## Results for crystals of three elements: mean nearest-neighbour distances

Runs in the unnamed plane-wave code with PBEsol gave the mean nearest-neighbour distances of the 12 crystals of three elements listed in the table. Mean atomic masses were taken from the formulas, not from the calculations.

| crystal | mean nearest-neighbour distance (Å) | mean atomic mass (u) |
|---|---|---|
| MgCd3Se4 (R-3m) | 2.7857 | 85 |
| MoSiSn (P3_212) | 2.7165 | 81 |
| MgSiSb2 (I-42d) | 2.6373 | 74 |
| CrMoSi4 (C2/m) | 2.5187 | 43 |
| Pt6Si2Ge (P-6) | 2.4572 | 144 |
| Ti3WSi8 (Amm2) | 2.4570 | 46 |
| GaBP2 (P-3m1) | 2.1915 | 36 |
| WMo3N4 (P2/m) | 2.1561 | 66 |
| B2AsP (P-4m2) | 1.9935 | 32 |
| TaNbO5 (Cm) | 1.8775 | 51 |
| TiWO5 (I4mm) | 1.8433 | 45 |
| Ga2C3N6 (R-3c) | 1.3724 | 24 |

In most cases, a crystal with a larger mean nearest-neighbour distance also showed a higher mean atomic mass. One case ran the other way: CrMoSi4, with the larger mean nearest-neighbour distance (2.5187 Å against 2.1561 Å for WMo3N4), had a mean atomic mass of 43 u, lower than the 66 u of WMo3N4.